# The electron affinity, band gap and ionisation energy of films that contain arsenic

The following table gives calculated values for 6 films that contain arsenic: the electron affinity, band gap and ionisation energy, obtained with PBE in PySCF. The geometry of each crystal was taken from a previous relaxation with PBEsol.

```
crystal,crystal structure,film,electron affinity (eV),band gap (eV),ionisation energy (eV)
B6As(0001),R-3m,7.9 Å,4.2,1.318,5.488
In5As4P(11-20),R3m,8.6 Å,3.9,0.977,4.868
CdAs(010),Pbca,11.7 Å,4.1,0.482,4.587
In3As2P(100),Imm2,4.3 Å,3.5,1.648,5.104
InAs(110),zinc blende,4.3 Å,3.4,1.554,4.954
Al6SbAs2P3(100),C2,18.0 Å,4.6,0.804,5.378
```

On the whole, the electron affinity and the band gap move in opposite directions: where the electron affinity is larger, the band gap is mostly smaller. The trend does not hold for B6As(0001) and In5As4P(11-20). Although B6As(0001) has the larger electron affinity, 4.2 eV compared with 3.9 eV, its band gap of 1.318 eV is larger than that of In5As4P(11-20), 0.977 eV. The 3 crystals that contain indium have a mean electron affinity of 3.6 eV. For the others, the mean is 4.3 eV.